The table lists mean nearest-neighbour distance and density for 10 crystals that contain barium, calculated with PET-MAD-S 1.6 in UPET. The mean atomic mass is not a calculated result but follows from the formula.

```
crystal     structure  mean nearest-neighbour distance (Å)  mean atomic mass (u)  density (g/cm³)
Ba2AuP        Heusler                                 3.41                   126            6.830
Ba2AuSb       Heusler                                 3.57                   148            7.013
Ba2VBiN4         P4mm                                 2.21                    74            6.906
Ba2Cu2SbP       P-6m2                                 2.82                    92            5.814
BaIr2B2        I4/mmm                                 2.39                   109           10.156
Ba3SrSi4N8         Cm                                 1.98                    45            5.041
Ba2TiSnO6      P4/mmm                                 2.17                    54            6.631
BaHfS3           P3m1                                 2.67                    82            5.421
Ba6In2NF        Fm-3m                                 2.96                   109            5.250
BaIn2AgIr        I4mm                                 2.88                   133            8.821
```

A larger mean nearest-neighbour distance generally goes with a higher mean atomic mass in this set. Against this tendency, Ba2Cu2SbP has a larger mean nearest-neighbour distance than BaIr2B2 (2.82 Å against 2.39 Å) and still a lower mean atomic mass (92 u against 109 u). Of the crystals listed, Ba2AuSb has the largest mean nearest-neighbour distance (3.57 Å) and Ba3SrSi4N8 the smallest mean nearest-neighbour distance (1.98 Å).